## Films that contain tellurium: ionisation energy, band gap and electron affinity from calculation

The ionisation energy, band gap and electron affinity shown for these 7 films that contain tellurium are calculated values, obtained with LDA in SIESTA 5.4.2. The atomic positions and cell shapes were taken from PBE relaxations done beforehand.

| crystal | crystal structure | film | ionisation energy (eV) | band gap (eV) | electron affinity (eV) |
|---|---|---|---|---|---|
| PtTeSe(11-20) | P3m1 | 3.9 Å | 5.0 | 0.569 | 4.452 |
| Rb2TeCl6(111) | Fm-3m | 6.1 Å | 6.3 | 2.659 | 3.623 |
| ZnHg2Te2Se(100) | I-4m2 | 6.7 Å | 5.3 | 1.014 | 4.326 |
| Bi2Sb2Te5Se(010) | Cm | 6.4 Å | 4.9 | 0.409 | 4.537 |
| InAuTe2(11-20) | P3m1 | 4.6 Å | 5.4 | 1.492 | 3.915 |
| SnPbTeSe(11-20) | R3m | 4.5 Å | 4.9 | 1.125 | 3.735 |
| ZnCd4Te5(100) | Imm2 | 6.9 Å | 5.4 | 1.571 | 3.842 |

A higher ionisation energy generally goes with a larger band gap here, although individual crystals may not follow it. PtTeSe(11-20) and SnPbTeSe(11-20) do not fit the pattern. The ionisation energy of PtTeSe(11-20), 5.0 eV, is higher than that of SnPbTeSe(11-20), 4.9 eV, but its band gap is smaller: 0.569 eV versus 1.125 eV.